# Calculated volume per atom and net spin moment per atom of crystals of space group Pm

For 10 crystals of space group Pm, the volume per atom and net spin moment per atom were calculated with PBE using VASP, and the values are given below.

| crystal | volume per atom (Å³) | net moment per atom (μB) |
|---|---|---|
| Al3Ga3Ni10 | 11.8 | 0.0 |
| Ca3InCo3 | 21.7 | 0.3 |
| LaYTi2O6 | 13.2 | 0.2 |
| TiTaV2O8 | 10.9 | 0.2 |
| Ca6NiAu14Ge7 | 20.3 | 0.0 |
| V3MnAs2 | 14.3 | 0.3 |
| Zr18Co5Sn4 | 20.7 | 0.0 |
| V9Ga3InCo3 | 13.4 | 0.0 |
| ZrFe2WSi2 | 13.8 | 0.1 |
| Fe3Co3AsP2 | 11.4 | 0.7 |

The net spin moment per atom does not follow the volume per atom in any clear way here. Of all entries, Ca3InCo3 has the largest volume per atom, at 21.7 Å³, while TiTaV2O8 has the smallest, at 10.9 Å³.